Results for bulk modulus and elastic constant C33 of crystals that contain lithium

For 8 crystals that contain lithium, the bulk modulus and elastic constant C33 were calculated with PBEsol using GPAW, and the values are given below.

```
crystal           bulk modulus (GPa)  C33 (GPa)
LiAlS2 (P3m1)                     43       58.6
NaLiCl2 (P4/mmm)                  31       63.4
Li2HgI4 (P-42m)                   12       17.5
Li2Pt (P6/mmm)                    72      256.4
NaLi5Bi2 (P3m1)                   25       53.0
LiSb (P4/mmm)                     45       67.2
NaLi5P2 (P3m1)                    37       63.8
LiBePS4 (I-4)                     37       49.4
```

Where the elastic constant C33 is higher, the bulk modulus is mostly higher too. Against the trend, a higher elastic constant C33 is found for NaLiCl2 than for LiBePS4 (63.4 GPa and 49.4 GPa), whereas the bulk modulus of NaLiCl2 is lower: 31 GPa, compared with 37 GPa.